For 16 crystals that contain palladium, the mean nearest-neighbour distance and density of states near the Fermi level have been calculated with r2SCAN, using VASP. The results are collected in the table below. The mean atomic mass listed in the table is not a result of the calculations but follows directly from the chemical formula.

```
crystal        structure  mean atomic mass (u)  mean nearest-neighbour distance (Å)  DOS within 0.2 eV of the Fermi level (states/eV per atom)
Pd2Ru3Si3Ge2        Cmmm                    75                               2.5725                                                      0.287
FePdSi4             R-3m                    46                               2.3030                                                      0.300
Au3Pd             I4/mmm                   174                               2.8608                                                      0.300
Ni3PdGe4              Pm                    72                               2.3648                                                      0.314
AgAu3Pd2            C2/m                   152                               2.8458                                                      0.314
Ag2PdSn           P2_1/m                   110                               2.8140                                                      0.334
AuPdSn8             C222                   125                               2.8103                                                      0.362
InAuPd2Sn           P3m1                   129                               2.6974                                                      0.378
InPd               P-3m1                   111                               2.6881                                                      0.387
ZrPd3         Cu3Au type                   103                               2.8297                                                      0.417
NiPd2Sn           P4/mmm                    98                               2.7667                                                      0.435
SrPd2Sb2          P4/nmm                   109                               2.8381                                                      0.438
ScPd           CsCl type                    76                               2.8552                                                      0.598
PdIrGe            P4/nmm                   124                               2.4137                                                      0.621
Nb3Pd4            I4/mmm                   101                               2.7232                                                      0.740
MnCoPd6           P4/mmm                    94                               2.7260                                                      0.810
```

Among all entries, the density of states near the Fermi level is highest for MnCoPd6, with 0.810 states/eV per atom, and lowest for Pd2Ru3Si3Ge2, with 0.287 states/eV per atom. For these crystals, density of states near the Fermi level and mean nearest-neighbour distance appear to vary independently of each other.